Density of states near the Fermi level, Fermi velocity and lattice parameter a of crystals of the WC type

I calculated the density of states near the Fermi level, Fermi velocity and lattice parameter a of 7 crystals of the WC type with PBEsol in VASP, and the table below lists the results.

```
crystal,DOS within 0.2 eV of the Fermi level (states/eV per atom),mean Fermi velocity (×10⁵ m/s),a (Å)
AgPt,0.4,8.68,2.7575
MgBi,0.5,10.14,3.6468
LiIr,0.6,4.38,2.6376
TiRu,1.0,3.81,2.9002
TiAg,1.3,2.69,2.8023
MgCo,1.3,2.43,2.7502
HfV,1.4,2.38,3.0224
```

Of all rows, HfV shows the highest density of states near the Fermi level, at 1.4 states/eV per atom. The lowest density of states near the Fermi level belongs to AgPt, at 0.4 states/eV per atom. On the whole the Fermi velocity falls as the density of states near the Fermi level rises, with some exceptions. Compare MgBi and AgPt. The density of states near the Fermi level of MgBi is higher (0.5 states/eV per atom against 0.4 states/eV per atom), and still its Fermi velocity is higher (10.14 ×10⁵ m/s against 8.68 ×10⁵ m/s).